Work function and density of states near the Fermi level for a set of films with (0001) faces

This table summarises the work function and density of states near the Fermi level of 9 films with (0001) faces. The values are not measured but were calculated with r2SCAN+rVV10 in VASP. These calculations start from structures that had already been relaxed with PBEsol.

| crystal | crystal structure | film | work function (eV) | DOS within 0.2 eV of the Fermi level (states/eV per atom) |
|---|---|---|---|---|
| BaPb3(0001) | – | 14 Å, Pb at the surface | 3.19 | 0.417 |
| Nb3Te4(0001) | P6_3/m | 3.6 Å | 4.28 | 0.542 |
| TaSi2(0001) | P6_422 | 4.4 Å | 4.40 | 0.546 |
| Ba5Pb9Sb6(0001) | – | 14 Å, Sb at the surface | 3.45 | 0.577 |
| La2Al3Au3(0001) | – | 9 Å, Au at the surface | 3.67 | 0.605 |
| TaGe2(0001) | P6_222 | 11.2 Å | 4.44 | 0.657 |
| Ni3S2(0001) | R32 | 11.7 Å | 5.39 | 0.716 |
| NbGe2(0001) | P6_222 | 11.3 Å | 4.29 | 0.719 |
| Pd(0001) | P6_3/mmc | 11.3 Å | 5.34 | 2.056 |

Of the crystals listed, Pd(0001) has the highest density of states near the Fermi level, at 2.056 states/eV per atom, and BaPb3(0001) the lowest density of states near the Fermi level, at 0.417 states/eV per atom. As a rule, though with some exceptions, the crystals with a higher density of states near the Fermi level are also those with a larger work function.

One departure concerns Ba5Pb9Sb6(0001) and Nb3Te4(0001). With a density of states near the Fermi level of 0.577 states/eV per atom, Ba5Pb9Sb6(0001) exceeds Nb3Te4(0001) (0.542 states/eV per atom), while its work function, at 3.45 eV, is smaller than that of Nb3Te4(0001), at 4.28 eV. With a density of states near the Fermi level of 0.716 states/eV per atom, Ni3S2(0001) closely matches NbGe2(0001) (0.719 states/eV per atom), but the work function of Ni3S2(0001), 5.39 eV, is clearly distinct from the 4.29 eV of NbGe2(0001).